Computed minimum direct gap and mean nearest-neighbour distance for a set of crystals of space group Imm2

The following table holds results for 7 crystals of space group Imm2, namely their minimum direct gap and mean nearest-neighbour distance. These were computed with PBEsol in VASP.

```
crystal    minimum direct gap (eV)  mean nearest-neighbour distance (Å)
Al2GaN3                      3.200                                 1.90
ScAl2InO6                    2.401                                 1.93
Al2BSbAs2                    1.323                                 2.25
YScBN3                       0.757                                 1.92
B3SbP2                       0.699                                 1.99
Ga3SbP2                      0.643                                 2.40
Al3SbP2                      0.588                                 2.41
```

The two ends of the minimum direct gap column are Al2GaN3, whose value of 3.200 eV is the largest, and Al3SbP2, whose value of 0.588 eV is the smallest. The mean nearest-neighbour distance mostly runs against the minimum direct gap, so that a larger minimum direct gap tends to come with a smaller mean nearest-neighbour distance. YScBN3 and ScAl2InO6 are one counterexample. The minimum direct gap of ScAl2InO6 (2.401 eV) is larger than that of YScBN3 (0.757 eV), but the mean nearest-neighbour distance of ScAl2InO6 (1.93 Å) is larger than that of YScBN3 (1.92 Å). Taken together, the 4 crystals in the table that contain antimony have a mean minimum direct gap of 0.813 eV. For the other crystals, the mean is 2.119 eV. The series B3SbP2 0.699 eV, Al3SbP2 0.588 eV, Ga3SbP2 0.643 eV differs only in one element, taken further down the same group each time. Along it, the minimum direct gap does not change in one direction throughout.